**Calculated mean nearest-neighbour distance and lattice parameter c across crystals of space group P-62m that contain nickel**

Calculations with PBE in SIESTA supply the mean nearest-neighbour distance and lattice parameter c of 8 crystals of space group P-62m that contain nickel, which the following table sets side by side. The mean atomic mass is simple arithmetic on the formula, not an output of the calculations.

| crystal | mean atomic mass (u) | mean nearest-neighbour distance (Å) | c (Å) |
|---|---|---|---|
| Ni6Si2B | 46.57 | 2.238 | 2.86 |
| AlNi6Sn2 | 68.51 | 2.466 | 2.89 |
| Ni6Sn2C | 66.84 | 2.283 | 3.01 |
| Ni6Sn2B | 66.71 | 2.293 | 3.07 |
| Ni6Sn2P | 68.95 | 2.350 | 3.27 |
| NiPdSi | 64.40 | 2.387 | 3.51 |
| ZrAlNi | 58.97 | 2.585 | 3.57 |
| LiLaNi | 68.18 | 2.792 | 4.07 |

The lattice parameter c ranges from 2.86 Å for Ni6Si2B up to 4.07 Å for LiLaNi. Crystals with a larger lattice parameter c mostly have a larger mean nearest-neighbour distance as well. The trend does not hold for Ni6Sn2B and AlNi6Sn2. The lattice parameter c of Ni6Sn2B (3.07 Å) exceeds that of AlNi6Sn2 (2.89 Å), while the mean nearest-neighbour distance of Ni6Sn2B (2.293 Å) is smaller than the 2.466 Å of AlNi6Sn2. The mean lattice parameter c reaches 3.06 Å in the 4 crystals that contain tin and 3.50 Å in the remaining crystals.